Crystals of four elements, calculated entropy at 298 K, Grüneisen parameter, bulk modulus and longitudinal speed of sound

The following table contains calculated values of the entropy at 298 K, Grüneisen parameter, bulk modulus and longitudinal speed of sound for 13 crystals of four elements. The calculations were carried out in UPET with PET-OMAD-S.

| crystal | structure | entropy at 298 K (J/(K·mol of atoms)) | Grüneisen parameter at 300 K | bulk modulus (GPa) | longitudinal speed of sound (km/s) |
|---|---|---|---|---|---|
| NaLi2Rh3O6 | C2/m | 18.0 | 2.1 | 125.2 | 5.709 |
| HfTaNbC3 | I4mm | 20.6 | 1.9 | 269.4 | 6.366 |
| ScGaInN3 | P3m1 | 20.7 | 2.1 | 194.0 | 6.842 |
| LaYV2O8 | I-4m2 | 21.2 | 0.4 | 113.7 | 6.207 |
| GaIn2Cu3O6 | C2/m | 22.7 | 0.9 | 141.5 | 5.623 |
| Al2GaAsP2 | I-4m2 | 25.7 | 0.5 | 76.2 | 6.178 |
| BaMo2PbO8 | I-4 | 26.6 | 1.5 | 64.5 | 3.963 |
| AlGaInP3 | Imm2 | 27.6 | 0.4 | 74.5 | 5.653 |
| LuBi2BrO4 | P4/mmm | 28.7 | 1.8 | 79.7 | 3.950 |
| Li4MgZn3As4 | P-43m | 29.5 | 1.2 | 53.9 | 4.955 |
| LiGa2AgTe4 | I-4 | 41.3 | 0.9 | 36.2 | 3.246 |
| GaInCdTe4 | I-4 | 45.4 | 0.5 | 27.0 | 2.894 |
| In2CuAgTe4 | I-4 | 45.8 | 0.5 | 45.6 | 3.329 |

Crystals with a higher longitudinal speed of sound mostly have a lower entropy at 298 K. An exception is found in ScGaInN3 and NaLi2Rh3O6: ScGaInN3 has the higher longitudinal speed of sound of the two (6.842 km/s against 5.709 km/s), yet its entropy at 298 K is higher than that of NaLi2Rh3O6 (20.7 J/(K·mol of atoms) against 18.0 J/(K·mol of atoms)). A mean longitudinal speed of sound of 3.156 km/s is found for the 3 crystals that contain tellurium, compared with 5.545 km/s for the rest.